Crystals of two elements: Fermi velocity and density of states near the Fermi level

We calculated the Fermi velocity and density of states near the Fermi level of 8 crystals of two elements with optB86b-vdW. The runs were done in VASP. The table shows the results. The crystal structures were relaxed beforehand with a different method, r2SCAN. The column for mean atomic mass follows directly from each formula.

```
crystal          mean Fermi velocity (×10⁵ m/s)  DOS within 0.2 eV of the Fermi level (states/eV per atom)  mean atomic mass (u)
NbN (wurtzite)                            3.197                                                       0.29                  53.5
InN (WC type)                             3.783                                                       0.19                  64.4
Y2C (R-3m)                                2.127                                                       0.93                  63.3
NiSi (Pmmn)                               5.910                                                       0.28                  43.4
CdO (rock salt)                           2.271                                                       0.23                  64.2
TiRu (Imma)                               3.925                                                       0.79                  74.5
LiBi (P4/mmm)                            13.040                                                       0.33                 108.0
RuW (Imma)                                3.170                                                       1.08                 142.5
```

The Fermi velocity ranges from 2.127 ×10⁵ m/s for Y2C to 13.040 ×10⁵ m/s for LiBi. The Fermi velocity varies without a clear pattern as the density of states near the Fermi level changes.